# Calculated formation energy and band gap of crystals of space group R-3m that contain iodine

Using VASP 6.6.1 with PBE, we computed formation energy and band gap for 10 crystals of space group R-3m that contain iodine. The values follow.

```
crystal   formation energy (eV/atom)  band gap (eV)
Na3LiI4                        -1.35           3.67
CaZnI2F2                       -1.73           2.97
Li4AgI5                        -1.09           2.63
CaCdI2F2                       -1.77           2.58
CaHgI2F2                       -1.67           2.27
CuAg3I4                        -0.20           0.27
CuAu3I4                         0.06           0.00
Ni2PI                          -0.10           0.00
Cd2AsI                         -0.23           0.00
Cu2ICl                         -0.10           0.00
```

The series CaZnI2F2 2.97 eV, CaCdI2F2 2.58 eV, CaHgI2F2 2.27 eV shows a band gap that falls at every step down the group. Where the formation energy is higher, the band gap is usually smaller. One case against the tendency is Na3LiI4 versus CaCdI2F2: formation energy -1.35 eV/atom against -1.77 eV/atom, but band gap 3.67 eV against 2.58 eV, so the band gap of Na3LiI4 is larger. Mean band gap: 0.09 eV for the 3 crystals that contain copper, 2.02 eV for the others.

As is usual for PBE, the band gaps here are likely smaller than measured values.